Values of minimum direct gap, Debye temperature, Poisson's ratio and mean nearest-neighbour distance across crystals that contain arsenic

Using VASP at the LDA level, we calculated the minimum direct gap, Debye temperature, Poisson's ratio and mean nearest-neighbour distance of 7 crystals that contain arsenic. The table summarizes the results.

```
crystal,structure,minimum direct gap (eV),elastic Debye temperature (K),Poisson's ratio,mean nearest-neighbour distance (Å)
AlTlAsP,Pmm2,0.154,272.5,0.29,2.450
PdAs2,C2/c,0.494,308.4,0.30,2.410
Al6Sb2As3P,Pmm2,0.755,356.8,0.28,2.484
In2BAsP2,Imm2,0.665,367.3,0.27,2.174
OsAs2,Pnnm,0.925,439.2,0.22,2.434
GaB2SbAs2,P3m1,0.185,454.5,0.21,2.184
MgBe2As2,P-3m1,2.486,461.6,0.25,2.363
```

Crystals with a higher Poisson's ratio tend to have a lower Debye temperature. Compared with AlTlAsP, PdAs2 has a higher Poisson's ratio, 0.30 against 0.29, and nevertheless a higher Debye temperature, 308.4 K against 272.5 K.

With 0.30, PdAs2 shows the highest Poisson's ratio. GaB2SbAs2 shows the lowest, with 0.21. Averaged over the 3 crystals that contain phosphorus, the Poisson's ratio is 0.28. The remaining crystals average 0.24.